Values of Poisson's ratio, volume per atom, transverse speed of sound and Young's modulus calculated for crystals that contain oxygen

The table lists the Poisson's ratio, volume per atom, transverse speed of sound and Young's modulus of 7 crystals that contain oxygen, calculated with rigid-ion Morse in LAMMPS 22 Jul 2025.

<table>
<tr><th>crystal</th><th>structure</th><th>Poisson's ratio</th><th>volume per atom (Å³)</th><th>transverse speed of sound (km/s)</th><th>Young's modulus (GPa)</th></tr>
<tr><td>ZrGeO4</td><td>P4/nbm</td><td>0.339</td><td>10.38</td><td>3.9</td><td>253.0</td></tr>
<tr><td>MgZn4O5</td><td>I-4m2</td><td>0.385</td><td>11.75</td><td>2.6</td><td>100.4</td></tr>
<tr><td>TiGeO4</td><td>Cmmm</td><td>0.257</td><td>9.92</td><td>5.3</td><td>368.2</td></tr>
<tr><td>AlFeO3</td><td>R32</td><td>0.285</td><td>8.88</td><td>5.1</td><td>325.9</td></tr>
<tr><td>MgZnSi2O6</td><td>C2/c</td><td>0.251</td><td>11.11</td><td>4.0</td><td>144.1</td></tr>
<tr><td>Li4SiGeO6</td><td>Cm</td><td>0.291</td><td>10.53</td><td>3.4</td><td>89.5</td></tr>
<tr><td>ZnNi3O4</td><td>R-3m</td><td>0.250</td><td>9.16</td><td>4.1</td><td>288.6</td></tr>
</table>

Among these crystals, the Poisson's ratio is highest for MgZn4O5 (0.385) and lowest for ZnNi3O4 (0.250). Crystals with a higher Poisson's ratio tend to have a lower transverse speed of sound. Compared with ZnNi3O4, TiGeO4 has a higher Poisson's ratio (0.257 against 0.250) but a higher transverse speed of sound (5.3 km/s against 4.1 km/s), contrary to the trend.